For 8 crystals of space group P4/nmm, the maximum zone-centre phonon frequency without LO shift, minimum direct gap and minimum optical phonon frequency were calculated with PBEsol using VASP 6.6.1, and the results are collected in the following table.

```
crystal,"max. phonon at Γ, no LO shift (cm⁻¹)",minimum direct gap (eV),min. optical phonon at Γ (cm⁻¹)
BaCdSbF,224.08,0.2,39
BaCdAsF,250.36,0.9,59
LaTeF,261.58,0.4,72
BaCdPF,291.16,1.0,59
BaCuSF,297.81,1.5,55
SrZnPF,332.81,0.8,79
RbKO,343.92,1.5,-47
CaBrF,345.82,5.1,78
```

As a rule, though not without exceptions, the crystals whose minimum direct gap is larger are also those whose maximum zone-centre phonon frequency without LO shift is higher. Not every pair follows this rule. With 1.0 eV against 0.8 eV, BaCdPF has a larger minimum direct gap than SrZnPF, but its maximum zone-centre phonon frequency without LO shift is lower: 291.16 cm⁻¹ compared with 332.81 cm⁻¹. A clear trend appears in the series BaCdPF 1.0 eV, BaCdAsF 0.9 eV, BaCdSbF 0.2 eV. Here a single element moves down its group, and the minimum direct gap becomes smaller each time.

In the table of phonon frequencies, a negative value stands for an imaginary frequency. An imaginary frequency means that the structure is not stable in this form.